Listed are 9 crystals that contain magnesium with their elastic constant C44 and mean nearest-neighbour distance, each calculated with PBE+D3(BJ) in SIESTA.

| crystal | C44 (GPa) | mean nearest-neighbour distance (Å) |
|---|---|---|
| MgGeN2 (R3m) | 43 | 1.897 |
| MgSnN2 (R3m) | 41 | 2.066 |
| MgO (rock salt) | 144 | 2.116 |
| MgZn3Te2S2 (P3m1) | 17 | 2.487 |
| Mg3Ag2S4 (P-43m) | 11 | 2.536 |
| MgSe (wurtzite) | 14 | 2.578 |
| Mg3Ag2Se4 (P-43m) | 2 | 2.650 |
| MgZnHg2Te4 (I-4) | 17 | 2.727 |
| MgTe (zinc blende) | 16 | 2.795 |

The elastic constant C44 and the mean nearest-neighbour distance tend to move in opposite directions across the table. An exception is MgZnHg2Te4: its elastic constant C44 is higher than that of Mg3Ag2S4 (17 GPa against 11 GPa), yet its mean nearest-neighbour distance is larger (2.727 Å against 2.536 Å). Also contrary to the tendency, MgTe has a higher elastic constant C44 than Mg3Ag2Se4, 16 GPa compared with 2 GPa, while its mean nearest-neighbour distance, at 2.795 Å, is larger than the 2.650 Å found for Mg3Ag2Se4. The elastic constant C44 of MgO, 144 GPa, is the highest in the table, and that of Mg3Ag2Se4, 2 GPa, is the lowest.